# Table: band gap, electron affinity and ionisation energy for films with (010) faces that contain oxygen

What follows are 9 films with (010) faces that contain oxygen with their band gap, electron affinity and ionisation energy. Every value comes from our own SCAN calculations in VASP. Keep in mind that the geometries were taken from a PBEsol relaxation done beforehand.

| crystal | crystal structure | film | band gap (eV) | electron affinity (eV) | ionisation energy (eV) |
|---|---|---|---|---|---|
| PbSO3(010) | P2_1/m | 10.6 Å | 3.4 | 3.061 | 6.5 |
| TiO2(010) | P2_1/c | 4.9 Å | 3.3 | 3.750 | 7.0 |
| Cd2SnO4(010) | – | 10 Å, Cd at the surface | 1.1 | 5.099 | 6.2 |
| ZrHfO4(010) | Pc | 10.1 Å | 3.9 | 3.543 | 7.4 |
| CdPbO2(010) | P2_1/m | 8.0 Å | 2.4 | 2.994 | 5.3 |
| HfO2(010) | P2_1/c | 7.8 Å | 2.3 | 1.645 | 3.9 |
| HfSiO4(010) | Cmmm | 13.0 Å | 2.0 | 5.640 | 7.6 |
| SiGeSn2O8(010) | Cmm2 | 9.6 Å | 1.1 | 6.369 | 7.5 |
| Ta2O5(010) | Cmmm | 6.5 Å | 2.3 | 3.601 | 5.9 |

The highest ionisation energy belongs to HfSiO4(010), with 7.6 eV, and the lowest ionisation energy to HfO2(010), with 3.9 eV. There is a rough trend in the table: a higher ionisation energy mostly comes with a larger electron affinity. For ZrHfO4(010) and Cd2SnO4(010) the rule breaks down. The ionisation energy is 7.4 eV for ZrHfO4(010) and 6.2 eV for Cd2SnO4(010), while the electron affinity is 3.543 eV for ZrHfO4(010) and 5.099 eV for Cd2SnO4(010), so the electron affinity of ZrHfO4(010) is smaller. PbSO3(010) and Ta2O5(010) likewise do not follow the tendency. Although PbSO3(010) has the higher ionisation energy of the two (6.5 eV versus 5.9 eV), PbSO3(010) has a smaller electron affinity, with 3.061 eV versus 3.601 eV for Ta2O5(010). Although ZrHfO4(010) and SiGeSn2O8(010) are close in ionisation energy (7.4 eV and 7.5 eV), they are well apart in electron affinity (3.543 eV and 6.369 eV).